Computed work function and surface energy of films with (110) faces that contain gold

We ran PBEsol calculations in GPAW on 8 films with (110) faces that contain gold, and the table shows the resulting work function and surface energy.

\begin{tabular}{lrrrr}
\hline
crystal & crystal structure & film & work function (eV) & surface energy (J/m²) \\
\hline
InAuSn2(110) & P4/mmm & 4.8 Å & 4.266 & 0.503 \\
Li2GaAu(110) & F-43m & 4.4 Å & 3.215 & 0.810 \\
Au(110) & bcc & 11.5 Å & 5.174 & 1.026 \\
Ag5Au4(110) & I4/mmm & 18.3 Å & 4.836 & 1.092 \\
AlGaAu(110) & half-Heusler & 8.5 Å & 4.691 & 1.119 \\
Ni2AuSn(110) & Heusler & 6.5 Å & 4.908 & 1.290 \\
CuAu(110) & P4/mmm & 10.0 Å & 4.919 & 1.439 \\
AuPd(110) & P4/mmm & 8.0 Å & 5.427 & 1.598 \\
\hline
\end{tabular}

The largest work function in the table belongs to AuPd(110) (5.427 eV), and the smallest to Li2GaAu(110) (3.215 eV). Sorting the table by surface energy shows the work function mostly rising with it, so crystals with a higher surface energy usually have a larger work function. AlGaAu(110) and Au(110) break the pattern: AlGaAu(110) has the higher surface energy of the two (1.119 J/m² versus 1.026 J/m²), and still its work function (4.691 eV) is smaller than that of Au(110) (5.174 eV).